How crystals that contain carbon differ in densities of states near the Fermi level

Here are 13 crystals that contain carbon, with their densities of states near the Fermi level as calculated with HSE06 using the unnamed plane-wave code. The structures themselves come from an earlier relaxation with r2SCAN. The mean atomic mass is not a result of the calculations. It follows directly from the chemical formula.

```
crystal	DOS within 0.2 eV of the Fermi level (states/eV per atom)	mean atomic mass (u)
MoSi2C3 (P3m1)	0.17	31.36
V3CN2 (Immm)	0.54	32.14
V3WSi2C2 (P3m1)	0.40	52.11
ZrNb3Al2C2 (P3m1)	0.32	55.99
TaMo2SiC4 (P3m1)	0.21	56.12
Ti4InSnC2 (P-6m2)	0.29	56.13
Ge3C (P-3m1)	0.05	57.48
TiTaCN (Pmm2)	0.46	63.71
TiTaNb2C2 (P3m1)	0.48	73.11
ZrHf2CN2 (Imm2)	0.22	81.37
NbW2CN2 (Amm2)	0.32	83.44
Ta2WMoC4 (Pmm2)	0.37	86.22
TaWCN (P-6m2)	0.11	97.70
```

In this table, density of states near the Fermi level and mean atomic mass show no clear relation to each other.

Whether all of these crystals can be made is a question such calculations do not answer, and a few exist only on paper.